# Results for crystals of two elements: volume per atom and shear modulus

We start with 15 crystals of two elements. Their volume per atom and shear modulus were calculated with PET-OMat-S+D3(BJ) in UPET, and the table shows the results.

```
crystal            volume per atom (Å³)  shear modulus (GPa)
BaSe (rock salt)                   36.1                21.80
Mg3Sb2 (P-3m1)                     25.3                19.27
ZnTe (wurtzite)                    28.2                20.46
ScN (rock salt)                    11.2               161.90
HgS (Pnma)                         24.4                11.33
Ge3N4 (I-43d)                      11.4                96.62
ScN (P6_3/mmc)                     13.3                74.82
BaSe3 (P4/mbm)                     26.8                22.82
MgCl2 (CdI2 type)                  22.0                15.39
TiC (zinc blende)                  12.9                49.42
CsF (rock salt)                    27.7                10.63
Mg3As2 (P-3m1)                     20.5                27.81
Sc2O3 (P-3m1)                      11.0                38.64
Sb2Te3 (R-3m)                      31.9                15.22
MgO (wurtzite)                     11.9                42.00
```

Crystals with a higher shear modulus tend to have a smaller volume per atom, although the trend is not strict. One exception is worth pointing out: BaSe has a higher shear modulus than HgS (21.80 GPa against 11.33 GPa), but its volume per atom is larger, 36.1 Å³ compared with 24.4 Å³. We see a further exception when ScN (P6_3/mmc) is compared with Sc2O3. Here ScN (P6_3/mmc) has the higher shear modulus, 74.82 GPa against 38.64 GPa for Sc2O3. Its volume per atom, however, is larger: 13.3 Å³ for ScN (P6_3/mmc) and 11.0 Å³ for Sc2O3.